### Maximum shift of a host atom, defect formation energy and outward shift of the neighbours, point defects in crystals that contain zirconium

Listed here are 7 point defects in crystals that contain zirconium and their maximum shift of a host atom, defect formation energy and outward shift of the neighbours, each value calculated by the unnamed code with PBEsol.

| crystal | crystal structure | defect | max. shift of a host atom (Å) | defect formation energy (eV) | mean outward shift of neighbours (Å) |
|---|---|---|---|---|---|
| ZrO2 | P2_1/c | Zr vacancy, cell of 23 atoms | 0.8 | 16.722 | 0.218 |
| Ba2ZrSnO6 | Fm-3m | Sn vacancy, cell of 39 atoms | 0.1 | 11.408 | 0.081 |
| Zr4BrN4Cl3 | – | Cl vacancy (site 1 of 2), sheet, cell of 35 atoms | 0.1 | 4.091 | 0.077 |
| ZrTaC2 | R-3m | Zr-on-Ta antisite, cell of 28 atoms | 0.0 | −0.332 | 0.049 |
| Zr2WSi2 | P4/mbm | W vacancy, cell of 29 atoms | 0.1 | 2.220 | 0.039 |
| Zr4HfSe10 | R-3m | Se vacancy (site 5 of 5), cell of 44 atoms | 0.5 | 0.494 | 0.004 |
| ZrRe2 | P6_3/mmc | Zr vacancy, cell of 35 atoms | 0.2 | 3.587 | −0.041 |

A higher defect formation energy generally goes with a larger outward shift of the neighbours here, though not in every case. The Zr vacancy in ZrRe2 and the Zr-on-Ta antisite in ZrTaC2 go against this: the Zr vacancy in ZrRe2 has the higher defect formation energy (3.587 eV against −0.332 eV) but the smaller outward shift of the neighbours (−0.041 Å against 0.049 Å). Outward shift of the neighbours spans from −0.041 Å for the Zr vacancy in ZrRe2 to 0.218 Å for the Zr vacancy in ZrO2.

All defects are neutral, with energies referred to atoms exchanged with the pure elements.